The table lists the effective electron mass and Young's modulus of 11 crystals that contain phosphorus, calculated with r2SCAN in GPAW.

```
crystal       structure  electron mass (mₑ)  Young's modulus (GPa)
BP          zinc blende               0.303                  388.1
NbFeP      half-Heusler               0.293                  294.3
Ga2BP3             P3m1               0.247                  165.2
GaP            wurtzite               0.189                  137.8
ZnGeP2            I-42d               0.358                  137.2
AlP         zinc blende               0.323                  130.1
AlP            wurtzite               0.321                  126.4
AlInP2            P-4m2               0.318                  107.0
AlInP2             P3m1               0.359                  104.5
AlIn3P4           P-43m               0.137                   97.4
In2CdSnP4         I-42m               0.072                   85.8
```

The effective electron mass does not follow the Young's modulus in any evident manner here. The effective electron mass is largest for AlInP2 (P3m1), with 0.359 mₑ, and smallest for In2CdSnP4, with 0.072 mₑ.